**Selenium-doped crystals that contain boron: calculated change in volume per atom and distance to the site's neighbours**

Below are change in volume per atom and distance to the site's neighbours of 8 selenium-doped crystals that contain boron. They come from r2SCAN calculations run in the unnamed code.

| crystal | crystal structure | defect | change in volume (%) | mean distance to neighbours (Å) |
|---|---|---|---|---|
| Ga2BP3 | Cc | Se-doped, cell of 36 atoms | 0.713 | 2.17 |
| GaB5As6 | Cm | Se-doped, cell of 36 atoms | 0.379 | 2.15 |
| ReB2 | P6_3/mmc | Se-doped, cell of 24 atoms | 5.042 | 2.09 |
| SiB3 | Imma | Se-doped, cell of 64 atoms | 0.941 | 2.07 |
| CuBS2 | I-42d | Se-doped, cell of 32 atoms | 1.181 | 2.07 |
| MnB2 | P6/mmm | Se-doped, cell of 24 atoms | 14.076 | 2.01 |
| BN | wurtzite | Se-doped, cell of 48 atoms | 5.462 | 1.98 |
| CuBC4N4 | P-43m | Se-doped, cell of 40 atoms | 3.883 | 1.68 |

As a tendency, a larger change in volume per atom goes with a smaller distance to the site's neighbours. One exception involves Se-doped MnB2 and Se-doped CuBC4N4. Of the two, Se-doped MnB2 has the larger change in volume per atom, 14.076 % to 3.883 %. Its distance to the site's neighbours, at 2.01 Å, is larger than the 1.68 Å of Se-doped CuBC4N4. For the distance to the site's neighbours, Se-doped CuBC4N4 marks the low end of the table and Se-doped Ga2BP3 the high end.